For 16 crystals that contain cobalt we calculated the density of states near the Fermi level, volume per atom and density with PBE in VASP, and the table collects the results.

```json
[
  {"crystal": "Fe5Co", "structure": "P-3m1", "DOS within 0.2 eV of the Fermi level (states/eV per atom)": 1.41, "volume per atom (Å³)": 10.959, "density (g/cm³)": 8.54},
  {"crystal": "CoNi3Pd2", "structure": "Amm2", "DOS within 0.2 eV of the Fermi level (states/eV per atom)": 1.39, "volume per atom (Å³)": 12.495, "density (g/cm³)": 9.92},
  {"crystal": "CoNiPt2", "structure": "Pmm2", "DOS within 0.2 eV of the Fermi level (states/eV per atom)": 1.16, "volume per atom (Å³)": 13.518, "density (g/cm³)": 15.59},
  {"crystal": "Mn3CoB2", "structure": "Fmm2", "DOS within 0.2 eV of the Fermi level (states/eV per atom)": 1.12, "volume per atom (Å³)": 8.817, "density (g/cm³)": 7.70},
  {"crystal": "FeCoPd2", "structure": "Pmm2", "DOS within 0.2 eV of the Fermi level (states/eV per atom)": 0.92, "volume per atom (Å³)": 13.619, "density (g/cm³)": 9.99},
  {"crystal": "Zr2InCo2", "structure": "P4/mbm", "DOS within 0.2 eV of the Fermi level (states/eV per atom)": 0.92, "volume per atom (Å³)": 17.096, "density (g/cm³)": 8.06},
  {"crystal": "Fe3Co3Ni4", "structure": "P4mm", "DOS within 0.2 eV of the Fermi level (states/eV per atom)": 0.82, "volume per atom (Å³)": 11.149, "density (g/cm³)": 8.63},
  {"crystal": "AlInCoRu", "structure": "P4mm", "DOS within 0.2 eV of the Fermi level (states/eV per atom)": 0.73, "volume per atom (Å³)": 14.402, "density (g/cm³)": 8.70},
  {"crystal": "CoGe2", "structure": "CdI2 type", "DOS within 0.2 eV of the Fermi level (states/eV per atom)": 0.70, "volume per atom (Å³)": 14.883, "density (g/cm³)": 7.59},
  {"crystal": "Al6Co2Pt", "structure": "Immm", "DOS within 0.2 eV of the Fermi level (states/eV per atom)": 0.60, "volume per atom (Å³)": 15.898, "density (g/cm³)": 5.51},
  {"crystal": "Al4CoRh", "structure": "R-3m", "DOS within 0.2 eV of the Fermi level (states/eV per atom)": 0.50, "volume per atom (Å³)": 15.940, "density (g/cm³)": 4.68},
  {"crystal": "CoNiSiGe", "structure": "P2_1", "DOS within 0.2 eV of the Fermi level (states/eV per atom)": 0.47, "volume per atom (Å³)": 11.976, "density (g/cm³)": 7.57},
  {"crystal": "VCo2Si6", "structure": "P-3m1", "DOS within 0.2 eV of the Fermi level (states/eV per atom)": 0.39, "volume per atom (Å³)": 13.685, "density (g/cm³)": 4.55},
  {"crystal": "La2AlCoO6", "structure": "P4/mmm", "DOS within 0.2 eV of the Fermi level (states/eV per atom)": 0.35, "volume per atom (Å³)": 11.060, "density (g/cm³)": 6.90},
  {"crystal": "CoNiMoSi6", "structure": "I4mm", "DOS within 0.2 eV of the Fermi level (states/eV per atom)": 0.34, "volume per atom (Å³)": 13.961, "density (g/cm³)": 5.05},
  {"crystal": "CoPd2Si6", "structure": "P-3m1", "DOS within 0.2 eV of the Fermi level (states/eV per atom)": 0.22, "volume per atom (Å³)": 15.005, "density (g/cm³)": 5.41}
]
```

The density of states near the Fermi level and the density mostly go up together here. Where the density of states near the Fermi level is higher, the density is usually higher too. One pair that breaks the pattern is Fe5Co and FeCoPd2. The density of states near the Fermi level of Fe5Co is 1.41 states/eV per atom and that of FeCoPd2 is 0.92 states/eV per atom, yet the density of Fe5Co, 8.54 g/cm³, is lower than the 9.99 g/cm³ of FeCoPd2. Comparing Mn3CoB2 with AlInCoRu likewise goes against the trend. With 1.12 states/eV per atom, Mn3CoB2 has a higher density of states near the Fermi level than AlInCoRu at 0.73 states/eV per atom, but Mn3CoB2 ends up with a density of 7.70 g/cm³, which is lower than the 8.70 g/cm³ we get for AlInCoRu. If we split the table, the 4 crystals that contain silicon average 5.64 g/cm³ in density, and the others average 8.48 g/cm³. If you scan the density column, the top value belongs to CoNiPt2 with 15.59 g/cm³ and the bottom value to VCo2Si6 with 4.55 g/cm³.